Calculated values of change in volume per atom and distance to the site's neighbours for point defects in crystals that contain fluorine

Calculations with PET-OMat-S in UPET supply the change in volume per atom and distance to the site's neighbours of 13 point defects in crystals that contain fluorine, and the table collects the results.

```
crystal  crystal structure                                                               defect  change in volume (%)  mean distance to neighbours (Å)
MgF2              P4_2/mnm  Ag-doped, −2.4% biaxial strain in the (001) plane, cell of 24 atoms                  3.81                           2.2024
LiRuF6                 R-3                                           Co-doped, cell of 32 atoms                 −2.80                           1.7886
KMgF3     cubic perovskite                                           Cu-doped, cell of 40 atoms                  0.78                           2.0662
CaCdF4              P4/mmm                                           Na-doped, cell of 24 atoms                  0.27                           2.4715
RhF3                  R-3c                                                              4.17% O                 −0.23                           1.8738
AlF3             ReO3 type                                           Mg-doped, cell of 32 atoms                  0.70                           1.9559
Ti3C2F               P-4m2                                            N-doped, cell of 24 atoms                 −0.83                           2.1810
KNaTiF6              F-43m                                           Cs-doped, cell of 36 atoms                  2.49                           3.0927
AgHF2                 R-3m                                           Cl-doped, cell of 32 atoms                  3.63                           1.7615
CaF2              fluorite                                           Ce-doped, cell of 24 atoms                  3.47                           2.4736
CoF2              P4_2/mnm                                           Al-doped, cell of 24 atoms                 −1.94                           1.8577
BeF2                P3_121                                                             16.7% Li                 12.24                           1.8474
TaTeF2              P4/mmm                                           Sb-doped, cell of 32 atoms                 −0.13                           2.6603
```

The distance to the site's neighbours does not appear to follow the change in volume per atom in any clear way for these crystals.